Using VASP, we computed the ionisation energy, electron affinity and minimum direct gap of 7 films with (110) faces at the HSE06 level. The results are listed in the table. The crystal structures used in these calculations had been relaxed beforehand with r2SCAN.

```
crystal         crystal structure    film  ionisation energy (eV)  electron affinity (eV)  minimum direct gap (eV)
CsCl(110)               CsCl type   8.4 Å                    6.30                   0.967                    5.336
Cs2PtH3F3(110)               Fmm2   6.2 Å                    6.26                   2.178                    4.079
MgZnO2(110)                P4/mmm   8.5 Å                    5.47                   2.603                    4.286
AlN(110)                rock salt  21.5 Å                    5.44                   2.953                    2.491
YPtSb(110)           half-Heusler  13.8 Å                    3.76                   3.558                    0.202
InSb(110)             zinc blende  13.9 Å                    4.89                   3.790                    1.100
AlAs(110)             zinc blende   8.0 Å                    5.85                   3.953                    2.438
```

The electron affinity and the minimum direct gap are inversely correlated: where the electron affinity is larger, the minimum direct gap is usually smaller. This trend is not without exceptions. AlAs(110) has a larger electron affinity than YPtSb(110) (3.953 eV against 3.558 eV), yet its minimum direct gap is larger (2.438 eV against 0.202 eV).